The table lists the volume per atom and formation energy of 7 crystals of space group Fd-3m that contain aluminium, calculated with MACE-MPA-0 in MACE. Mean atomic masses are taken from the formulas, not from the calculations.

| crystal | volume per atom (Å³) | formation energy (eV/atom) | mean atomic mass (u) |
|---|---|---|---|
| CsAlO2 | 17.34 | −2.6513 | 47.97 |
| LiAl | 15.95 | −0.1775 | 16.96 |
| ScAlN2 | 10.03 | −1.5580 | 24.99 |
| CsAlS2 | 33.72 | −1.0740 | 56.00 |
| Al3Te4 | 28.29 | −0.4047 | 84.48 |
| MgAl | 19.46 | 0.0428 | 25.64 |
| CsAlSe2 | 39.78 | −0.8444 | 79.46 |

Mean atomic mass and volume per atom tend to rise together, with a higher mean atomic mass mostly paired with a larger volume per atom. One exception is CsAlO2. Its mean atomic mass is higher than that of MgAl, 47.97 u against 25.64 u, but its volume per atom is smaller, 17.34 Å³ against 19.46 Å³. For the 3 crystals that contain caesium, the mean volume per atom is 30.28 Å³. For the rest it is 18.43 Å³. CsAlSe2 has the largest volume per atom, 39.78 Å³, and ScAlN2 the smallest, 10.03 Å³.